Maximum shift of a host atom and outward shift of the neighbours for a set of ruthenium vacancies

The following 16 ruthenium vacancies are listed with their maximum shift of a host atom and outward shift of the neighbours, as calculated with PBE in the program Quantum ESPRESSO.

```
crystal   crystal structure                                      defect  max. shift of a host atom (Å)  mean outward shift of neighbours (Å)
AlCuRu         half-Heusler                Ru vacancy, cell of 23 atoms                          0.793                                 −0.79
AlAgRhRu              F-43m                Ru vacancy, cell of 31 atoms                          0.263                                 −0.11
NiRuSi2              Pmn2_1                Ru vacancy, cell of 31 atoms                          0.175                                 −0.11
TiTaRu2             Heusler                Ru vacancy, cell of 31 atoms                          0.093                                 −0.08
NbAlRu2             Heusler                Ru vacancy, cell of 31 atoms                          0.084                                 −0.06
TiRu              CsCl type                Ru vacancy, cell of 31 atoms                          0.061                                 −0.06
ZrRu              CsCl type                Ru vacancy, cell of 31 atoms                          0.048                                 −0.05
RuGe              CsCl type                Ru vacancy, cell of 31 atoms                          0.046                                 −0.05
Al2Ru                I4/mmm                Ru vacancy, cell of 26 atoms                          0.070                                 −0.03
RhRu                   R-3m                Ru vacancy, cell of 31 atoms                          0.027                                 −0.02
Ru6WMo                P-6m2  Ru vacancy (site 1 of 2), cell of 23 atoms                          0.045                                 −0.01
RuMo                WC type                Ru vacancy, cell of 35 atoms                          0.053                                 −0.01
Ru                      hcp                Ru vacancy, cell of 35 atoms                          0.025                                  0.00
AlRu              CsCl type                Ru vacancy, cell of 31 atoms                          0.012                                  0.01
Al4CuRu                R-3m                Ru vacancy, cell of 23 atoms                          0.023                                  0.01
RuO2               P4_2/mnm                Ru vacancy, cell of 23 atoms                          0.235                                  0.19
```

Crystals with a larger maximum shift of a host atom tend to have a smaller outward shift of the neighbours. The trend does not hold everywhere. Compared with the Ru vacancy in RuGe, the Ru vacancy in RuO2 has a larger maximum shift of a host atom (0.235 Å against 0.046 Å), but its outward shift of the neighbours is larger (0.19 Å against −0.05 Å). The largest maximum shift of a host atom in the table belongs to the Ru vacancy in AlCuRu (0.793 Å), the smallest to the Ru vacancy in AlRu (0.012 Å).